### Computed maximum zone-centre phonon frequency without LO shift, elastic constant C11 and elastic constant C33 in a set of crystals that contain titanium

This table holds calculated maximum zone-centre phonon frequency without LO shift, elastic constant C11 and elastic constant C33 for 12 crystals that contain titanium. The method was PBEsol, and the unnamed program.

| crystal | structure | max. phonon at Γ, no LO shift (cm⁻¹) | C11 (GPa) | C33 (GPa) |
|---|---|---|---|---|
| TiTaVC3 | I4mm | 731 | 593.28 | 665 |
| Hf2TiVN4 | I4/mmm | 642 | 566.72 | 632 |
| TiIr2W | P4/mmm | 267 | 534.14 | 457 |
| TiMoCN | P4mm | 691 | 521.97 | 613 |
| TiAl2Mo3C2 | P3m1 | 695 | 347.77 | 328 |
| Ba2TiRuO6 | P4/mmm | 659 | 303.12 | 329 |
| Ti3Al2Mo | P-3m1 | 375 | 257.38 | 275 |
| TiAlCoPt | P4mm | 398 | 209.76 | 294 |
| TiTaVAl5 | P4/mmm | 351 | 197.24 | 229 |
| HfTi3Ge2 | I4mm | 325 | 176.85 | 291 |
| Ti4Al3CoCu8 | P4/mmm | 285 | 174.98 | 177 |
| TiCu | R-3m | 251 | 159.13 | 259 |

In general, the elastic constant C33 is higher where the elastic constant C11 is higher. Compared with TiMoCN, TiIr2W has a higher elastic constant C11, 534.14 GPa against 521.97 GPa. Its elastic constant C33, however, is lower: 457 GPa against 613 GPa. Of all entries, TiTaVC3 has the highest elastic constant C11 (593.28 GPa) and TiCu the lowest (159.13 GPa). The 3 crystals that contain carbon have a mean elastic constant C11 of 487.67 GPa. The others have a mean of 286.59 GPa.